## Point defects in crystals that contain barium and their distance to the site's neighbours and change in volume per atom

For 9 point defects in crystals that contain barium, the distance to the site's neighbours and change in volume per atom were calculated with MACE-MPA-0. The calculations were run in MACE, and the results are collected in the table below.

```
crystal    crystal structure                                            defect  mean distance to neighbours (Å)  change in volume (%)
BaAl5O9             P6_3/mmc                         C-doped, cell of 30 atoms                             1.97                -0.237
BaZrO3                I4/mcm                         N-doped, cell of 30 atoms                             2.11                 0.402
BaS2                    C2/c                                          6.25% As                             2.21                 1.048
BaRu2As2              I4/mmm                        Sb-doped, cell of 25 atoms                             2.61                 0.987
BaAg5                 P6/mmm  10% Zn, −0.8% biaxial strain in the (0001) plane                             2.86                -1.222
BaScGeH                P-6m2                        Cs-doped, cell of 32 atoms                             2.89                 1.812
BaO                rock salt                         F-doped, cell of 32 atoms                             2.91                 1.763
BaSrVSbO6              F-43m                        Rb-doped, cell of 40 atoms                             2.98                -0.469
BaPbSeS                  R3m                         K-doped, cell of 28 atoms                             3.31                -0.298
```

The change in volume per atom ranges from -1.222 % for BaAg5 with 10% Zn to 1.812 % for Cs-doped BaScGeH. In this table, the distance to the site's neighbours and the change in volume per atom show no clear relation. With distances to the site's neighbours of 2.86 Å and 2.89 Å, BaAg5 with 10% Zn and Cs-doped BaScGeH are close in distance to the site's neighbours. In change in volume per atom they are far apart, at -1.222 % and 1.812 %.